For 11 crystals of four elements, the table gives the density and volume per atom as calculated with PET-OMAD-S in UPET 0.3.1. Unlike the other columns, the mean atomic mass follows directly from the formula.

```
crystal     structure  density (g/cm³)  volume per atom (Å³)  mean atomic mass (u)
TaNb2WC4          R3m            11.49                 10.82                  74.8
Hf2TiIrSi4         Pm             9.59                 15.35                  88.7
MgCuPdSn        F-43m             8.11                 16.02                  78.2
Li6WSiS8        P-42m             2.01                 26.35                  31.9
BaTi2PbO6        Amm2             7.08                 12.57                  53.6
WTeSe3O3         Cmm2             4.67                 26.53                  74.5
GaInB2As4      P4/mmm             6.18                 16.98                  63.2
TiTa2NbC4         R3m            10.67                 10.71                  68.8
Hf4TaC2N3        R-3m            13.94                 11.45                  96.1
ZrTi2PdSi4         Pm             5.54                 15.20                  50.7
NbWMo2Ge8        Pmmm             9.62                 15.10                  87.5
```

Of all entries, WTeSe3O3 has the largest volume per atom and TiTa2NbC4 the smallest volume per atom, with 26.53 Å³ and 10.71 Å³. In general, the volume per atom is smaller for crystals whose density is higher.

One exception is Hf2TiIrSi4, whose density (9.59 g/cm³) is higher than that of BaTi2PbO6 (7.08 g/cm³) while its volume per atom (15.35 Å³) is larger than that of BaTi2PbO6 (12.57 Å³). Although the atoms of Hf2TiIrSi4 take up more room than those of BaTi2PbO6, they are heavier on average (88.7 u against 53.6 u), which makes Hf2TiIrSi4 the denser of the two. MgCuPdSn and ZrTi2PdSi4 also run counter to the trend, with density values of 8.11 g/cm³ and 5.54 g/cm³ but volume per atom values of 16.02 Å³ and 15.20 Å³, respectively, i.e., a higher density but a larger volume per atom for MgCuPdSn. With a mean atomic mass of 78.2 u against 50.7 u for ZrTi2PdSi4, MgCuPdSn has the higher density even though its volume per atom is larger. Averaged over the 3 crystals that contain carbon, the volume per atom is 10.99 Å³. The remaining crystals average 18.01 Å³.